**Minimum direct gaps of crystals of two elements**

Calculation setup: evGW0@PBEsol, code VASP. The table gives minimum direct gaps for 7 crystals of two elements. All calculations use structures relaxed previously with r2SCAN+D3(BJ). Unlike the other columns, mean atomic mass follows from the formula and was not calculated.

| crystal | minimum direct gap (eV) | mean atomic mass (u) |
|---|---|---|
| SiF4 (C2/c) | 13.614 | 21 |
| GeF4 (C2/c) | 11.153 | 30 |
| RuO4 (C2/c) | 5.283 | 33 |
| SnF4 (C2/c) | 6.838 | 39 |
| PbF4 (C2/c) | 3.273 | 57 |
| AuCl3 (P2_1/c) | 3.342 | 76 |
| MoSe2 (P6_3/mmc) | 1.903 | 85 |

As mean atomic mass goes up, minimum direct gap mostly goes down: entries with a higher mean atomic mass usually show a smaller minimum direct gap. SnF4 and RuO4 do not fit the tendency. The mean atomic mass of SnF4 is higher (39 u against 33 u), while its minimum direct gap is larger (6.838 eV against 5.283 eV).

The largest minimum direct gap in the table belongs to SiF4 (13.614 eV), the smallest to MoSe2 (1.903 eV). The substitution series SiF4 13.614 eV, GeF4 11.153 eV, SnF4 6.838 eV, PbF4 3.273 eV shows minimum direct gap falling with every step down the group. 4 of the crystals contain fluorine. Their mean minimum direct gap is 8.720 eV, compared with 3.509 eV for the rest.